## Films with (11-20) faces: mean nearest-neighbour distance and surface energy

The following table reports calculated mean nearest-neighbour distance and surface energy for 17 films with (11-20) faces. The calculations were made with MACE-MPA-0, and MACE was used throughout.

```
crystal           crystal structure    film  mean nearest-neighbour distance (Å)  surface energy (J/m²)
CsRbI2(11-20)                  R-3m  10.8 Å                                 3.68                  0.181
MgCdTe2(11-20)                  R3m   9.3 Å                                 2.79                  0.233
TlBiSe2(11-20)                 R-3m  10.8 Å                                 2.96                  0.331
Sb(11-20)                      R-3m   6.6 Å                                 2.85                  0.411
AlGaInSb3(11-20)               P3m1   8.9 Å                                 2.70                  0.419
Ga3In2As5(11-20)                R3m   8.3 Å                                 2.51                  0.462
Ca4Sb2Se(11-20)               P-6m2   5.0 Å                                 2.91                  0.463
AlBN2(11-20)                    R3m   7.2 Å                                 1.60                  1.075
ThLuAl6(11-20)                P-6m2   9.4 Å                                 2.83                  1.128
ZnCu(11-20)                    R-3m   7.9 Å                                 2.55                  1.132
Sc2O3(11-20)                    R-3   8.1 Å                                 2.03                  1.321
NiPd(11-20)                 WC type   9.3 Å                                 2.49                  1.622
NiPt(11-20)                    R-3m   9.5 Å                                 2.56                  2.060
Ni3N(11-20)                  P6_322   6.9 Å                                 1.84                  2.132
TiCrCN(11-20)                   R3m   7.4 Å                                 1.93                  2.254
FeNi(11-20)                 WC type   7.5 Å                                 2.43                  2.558
Ti2CN(11-20)                   R-3m   4.5 Å                                 2.06                  3.408
```

As a rule, the mean nearest-neighbour distance and the surface energy move in opposite directions in this table, although individual crystals may depart from this. The tendency does not hold for NiPt(11-20) and AlBN2(11-20). With a mean nearest-neighbour distance of 2.56 Å, NiPt(11-20) lies above AlBN2(11-20) at 1.60 Å, yet the surface energy of NiPt(11-20) is higher, with 2.060 J/m² against 1.075 J/m². The 4 crystals that contain nitrogen have a mean surface energy of 2.217 J/m², while the remaining crystals have a mean of 0.948 J/m². The surface energy ranges from 0.181 J/m² for CsRbI2(11-20) to 3.408 J/m² for Ti2CN(11-20). With respect to mean nearest-neighbour distance, Sc2O3(11-20) and Ti2CN(11-20) are almost alike, at 2.03 Å and 2.06 Å. With respect to surface energy, they are not: 1.321 J/m² against 3.408 J/m².